## Results on ionisation energy, band gap and electron affinity for films with (10-10) faces

Calculations with r2SCAN+D4 in VASP have now been completed for 7 films with (10-10) faces, and the table presents the resulting ionisation energy, band gap and electron affinity. Before the present calculations, r2SCAN had been used to relax the crystal structures.

| crystal | crystal structure | film | ionisation energy (eV) | band gap (eV) | electron affinity (eV) |
|---|---|---|---|---|---|
| CsCdBr3(10-10) | P6_3/mmc | 19.8 Å | 6.08 | 3.658 | 2.4 |
| Al5GaN6(10-10) | P31m | 14.1 Å | 6.02 | 3.494 | 2.5 |
| SiC(10-10) | wurtzite | 13.3 Å, H-capped | 5.11 | 2.995 | 2.1 |
| CdSe(10-10) | wurtzite | 7.5 Å | 5.96 | 1.731 | 4.2 |
| CdTe(10-10) | wurtzite | 11.9 Å | 5.54 | 1.659 | 3.9 |
| BP(10-10) | wurtzite | 13.8 Å | 5.09 | 0.673 | 4.4 |
| HgS(10-10) | wurtzite | 14.4 Å | 5.74 | 0.545 | 5.2 |

Among all entries, the electron affinity is largest for HgS(10-10), with 5.2 eV, and smallest for SiC(10-10), with 2.1 eV. The table shows a tendency for the electron affinity to decrease as the band gap increases, though not without exceptions. One departure from the trend concerns CsCdBr3(10-10) and SiC(10-10). With a band gap of 3.658 eV, CsCdBr3(10-10) lies above SiC(10-10) at 2.995 eV, but its electron affinity, 2.4 eV, is larger than that of SiC(10-10), 2.1 eV.